Results for point defects in crystals that contain antimony: change in volume per atom, distance to the site's neighbours and maximum gap near the Fermi level

For 9 point defects in crystals that contain antimony, the change in volume per atom, distance to the site's neighbours and maximum gap near the Fermi level were calculated with PBE using VASP, and the results are collected in the table below.

| crystal | crystal structure | defect | change in volume (%) | mean distance to neighbours (Å) | max. gap near the Fermi level (eV) |
|---|---|---|---|---|---|
| OsSb2 | Pnnm | Si-doped, cell of 24 atoms | -1.516 | 2.80 | 0.212 |
| Al2SbAs | P3m1 | P-doped, cell of 36 atoms | -0.666 | 2.46 | 0.232 |
| Al2In2SbAs2P | Pmm2 | 12.5% Se | 1.228 | 2.70 | 0.279 |
| Al3GaSb2P2 | P-4m2 | Sn-doped, cell of 32 atoms | 2.322 | 2.63 | 0.594 |
| Ca3SbAs | Pmm2 | 5.56% La, −1% biaxial strain in the (001) plane | 0.211 | 3.33 | 0.622 |
| CuSbS2 | Pnma | Sn-doped, cell of 32 atoms | 0.253 | 2.67 | 0.641 |
| Al5Sb2As3 | C2 | Te-doped, cell of 30 atoms | 0.268 | 2.76 | 1.339 |
| TaSbO5 | Pm | Sn-doped, cell of 28 atoms | 1.385 | 2.06 | 1.346 |
| Li2NbSbO6 | R3 | Cd-doped, cell of 40 atoms | 3.657 | 2.35 | 2.397 |

Sorting the table by maximum gap near the Fermi level shows the change in volume per atom generally increasing as well, with some exceptions. Compare Te-doped Al5Sb2As3 with Sn-doped Al3GaSb2P2: the former has the larger maximum gap near the Fermi level, at 1.339 eV against 0.594 eV, but its change in volume per atom of 0.268 % is smaller than the 2.322 % of Sn-doped Al3GaSb2P2. Ca3SbAs with 5.56% La and Al2In2SbAs2P with 12.5% Se provide a further counter-example. The maximum gap near the Fermi level is larger for Ca3SbAs with 5.56% La than for Al2In2SbAs2P with 12.5% Se, at 0.622 eV and 0.279 eV respectively, whereas the change in volume per atom of Ca3SbAs with 5.56% La (0.211 %) is smaller than that of Al2In2SbAs2P with 12.5% Se (1.228 %). Cd-doped Li2NbSbO6 tops the table for maximum gap near the Fermi level with 2.397 eV, while Si-doped OsSb2 comes last with 0.212 eV.